### Calculated minimum optical phonon frequency, maximum zone-centre phonon frequency without LO shift and density of crystals that contain aluminium

Listed below are the minimum optical phonon frequency, maximum zone-centre phonon frequency without LO shift and density of 9 crystals that contain aluminium. None of the values is taken from experiment: each was calculated with PBE, with SIESTA 5.4.2 used for the runs.

<table>
<tr><th>crystal</th><th>structure</th><th>min. optical phonon at Γ (cm⁻¹)</th><th>max. phonon at Γ, no LO shift (cm⁻¹)</th><th>density (g/cm³)</th></tr>
<tr><td>Sc3AlN4</td><td>P4/mmm</td><td>85</td><td>731.4</td><td>4.15</td></tr>
<tr><td>ScAl2</td><td>cubic Laves</td><td>159</td><td>473.4</td><td>3.00</td></tr>
<tr><td>Al2S3</td><td>R-3c</td><td>168</td><td>404.4</td><td>2.80</td></tr>
<tr><td>Ga3AlAs4</td><td>Pmm2</td><td>72</td><td>358.7</td><td>4.63</td></tr>
<tr><td>AlGaInSb3</td><td>P3m1</td><td>35</td><td>305.5</td><td>4.89</td></tr>
<tr><td>AlAg</td><td>P2_13</td><td>55</td><td>272.4</td><td>6.51</td></tr>
<tr><td>AlNiCuAg</td><td>F-43m</td><td>170</td><td>270.2</td><td>7.78</td></tr>
<tr><td>AlAgRhRu</td><td>F-43m</td><td>149</td><td>265.5</td><td>9.42</td></tr>
<tr><td>Al3In</td><td>Cu3Au type</td><td>74</td><td>240.5</td><td>4.25</td></tr>
</table>

On the whole, a higher maximum zone-centre phonon frequency without LO shift is accompanied by a lower density, though some exceptions occur. An exception to this is found in AlAg and Al3In. The maximum zone-centre phonon frequency without LO shift of AlAg is higher (272.4 cm⁻¹ against 240.5 cm⁻¹), yet its density is higher, at 6.51 g/cm³ compared with 4.25 g/cm³. A further exception is given by Sc3AlN4 and Al2S3: Sc3AlN4 has the higher maximum zone-centre phonon frequency without LO shift (731.4 cm⁻¹ against 404.4 cm⁻¹), yet its density of 4.15 g/cm³ is higher than the 2.80 g/cm³ found for Al2S3.